Refractive index, band gap and static permittivity of crystals that contain fluorine, a worked exercise

We begin with a table of 9 crystals that contain fluorine, giving the refractive index, band gap and static permittivity of each as calculated with r2SCAN in the unnamed program.

\begin{tabular}{lrrrr}
\hline
crystal & structure & long-wavelength refractive index & band gap (eV) & static relative permittivity \\
\hline
MgZnF4 & I4\_1md & 1.474 & 5.5 & 6 \\
Ca3PbF8 & Pm-3m & 1.566 & 5.5 & 10 \\
ZnF2 & rutile & 1.555 & 4.3 & 8 \\
SrCuTeF & P4/nmm & 2.456 & 1.8 & 12 \\
ScInF6 & R-3 & 1.474 & 6.9 & 6 \\
Cs2SiF6 & Fm-3m & 1.403 & 8.1 & 5 \\
Ba2IBrF2 & P4mm & 1.797 & 4.9 & 9 \\
Cs2LiGaF6 & P-3m1 & 1.475 & 7.5 & 8 \\
Cs2YAgF6 & Fm-3m & 1.547 & 3.9 & 10 \\
\hline
\end{tabular}

The band gap is largest for Cs2SiF6 (8.1 eV) and smallest for SrCuTeF (1.8 eV). As a general tendency, where the band gap is larger, the static permittivity is lower. This does not hold for every pair. Although the band gap of Ca3PbF8 (5.5 eV) is larger than that of ZnF2 (4.3 eV), the static permittivity of Ca3PbF8 is higher: 10 against 8. Comparing Cs2LiGaF6 with MgZnF4 gives another exception. Although Cs2LiGaF6 has the larger band gap, at 7.5 eV against 5.5 eV, its static permittivity of 8 is higher than the 6 found for MgZnF4. If we group together the 3 crystals that contain caesium, their band gaps average 6.5 eV. The other crystals average 4.8 eV.